For 9 films with (001) faces, the minimum direct gap, mean nearest-neighbour distance and ionisation energy given below were obtained from PBEsol calculations carried out in VASP 6.6.1.

| crystal | crystal structure | film | minimum direct gap (eV) | mean nearest-neighbour distance (Å) | ionisation energy (eV) |
|---|---|---|---|---|---|
| BiVO4(001) | I4_1/a | 11.6 Å | 2.144 | 1.82 | 7.200 |
| SiGeO4(001) | P2_1/c | 7.0 Å | 2.921 | 1.70 | 7.183 |
| SiO2(001) | rutile | 9.4 Å | 2.450 | 1.72 | 6.692 |
| ZrHfO4(001) | – | 8 Å, O at the surface | 3.371 | 2.01 | 6.371 |
| KI(001) | rock salt | 17.5 Å | 3.939 | 3.49 | 5.710 |
| MgO(001) | rock salt | 4.2 Å | 3.415 | 2.11 | 5.322 |
| LiSbS2(001) | C2/c | 8.2 Å | 0.452 | 2.52 | 4.470 |
| Sc2AlN3(001) | Immm | 18.3 Å | 0.649 | 2.10 | 3.357 |
| YN(001) | – | 7 Å, Y at the surface | 0.228 | 2.35 | 3.224 |

A larger mean nearest-neighbour distance is, for most entries, accompanied by a lower ionisation energy. The trend does not hold for KI(001) and Sc2AlN3(001). Although the mean nearest-neighbour distance of KI(001), 3.49 Å, is larger than that of Sc2AlN3(001), 2.10 Å, the ionisation energy of KI(001) (5.710 eV) is higher than that of Sc2AlN3(001) (3.357 eV). Although the mean nearest-neighbour distance of MgO(001), 2.11 Å, is almost equal to that of Sc2AlN3(001), 2.10 Å, their ionisation energies differ clearly, at 5.322 eV and 3.357 eV.